This section reports calculated values of the density of states near the Fermi level and mean nearest-neighbour distance for 10 films with (111) faces. All calculations were carried out in SIESTA 5.4.2 at the PBEsol level.

```
crystal	crystal structure	film	DOS within 0.2 eV of the Fermi level (states/eV per atom)	mean nearest-neighbour distance (Å)
Ni(111)	fcc	18.0 Å	1.7	2.4360
Nb(111)	bcc	3.8 Å	1.2	2.5555
RhRu2(111)	–	13 Å, Rh at the surface	1.2	2.6308
In2Pt(111)	antifluorite	3.7 Å	0.7	2.7454
LaMgPt2(111)	–	9 Å, Pt at the surface	0.6	2.7673
NiCu3(111)	–	8 Å, Cu at the surface	0.5	2.4651
In2Au(111)	antifluorite	7.5 Å	0.4	2.8514
Sn(111)	fcc	5.6 Å	0.4	3.2285
Cd(111)	–	13 Å, Cd at the surface	0.3	3.0834
Au(111)	bcc	13.1 Å	0.3	2.7626
```

Of all crystals listed, Sn(111) shows the largest mean nearest-neighbour distance (3.2285 Å). At the other end of the range stands Ni(111), with 2.4360 Å. The density of states near the Fermi level and the mean nearest-neighbour distance show a broad tendency to run in opposite directions. Crystals with a higher density of states near the Fermi level mostly have a smaller mean nearest-neighbour distance. The trend does not hold for all pairs. The density of states near the Fermi level of RhRu2(111) is higher than that of NiCu3(111) (1.2 states/eV per atom against 0.5 states/eV per atom), but its mean nearest-neighbour distance is larger (2.6308 Å against 2.4651 Å).